Table of density, mean nearest-neighbour distance and formation energy, crystals that contain nitrogen

This entry records calculated density, mean nearest-neighbour distance and formation energy for 8 crystals that contain nitrogen. All values were obtained with PET-OMat-S as implemented in UPET 0.3.1.

| crystal | density (g/cm³) | mean nearest-neighbour distance (Å) | formation energy (eV/atom) |
|---|---|---|---|
| Al3B5N8 (Cm) | 3.35 | 1.645 | -1.004 |
| MnN (zinc blende) | 5.74 | 1.864 | -0.398 |
| GaAlN2 (I4_1/amd) | 5.70 | 2.047 | -0.636 |
| CaSnN2 (R-3m) | 3.93 | 2.055 | 0.042 |
| LuCuIN (P3m1) | 7.82 | 2.187 | -0.847 |
| Zr2Hf2Nb2C3N3 (Pm) | 9.30 | 2.247 | -1.268 |
| Y3Sc2InN6 (P3m1) | 5.75 | 2.362 | -1.472 |
| Y6ScInN8 (P2/m) | 5.92 | 2.395 | -1.536 |

The formation energy ranges from -1.536 eV/atom for Y6ScInN8 to 0.042 eV/atom for CaSnN2. Crystals with a larger mean nearest-neighbour distance tend to have a lower formation energy. The tendency does not hold for CaSnN2 and Al3B5N8. Although the mean nearest-neighbour distance of CaSnN2 is larger (2.055 Å, compared with 1.645 Å), its formation energy of 0.042 eV/atom is higher than the -1.004 eV/atom of Al3B5N8. With values of 2.047 Å and 2.055 Å, GaAlN2 and CaSnN2 hardly differ in mean nearest-neighbour distance. Their formation energy, however, is -0.636 eV/atom and 0.042 eV/atom respectively.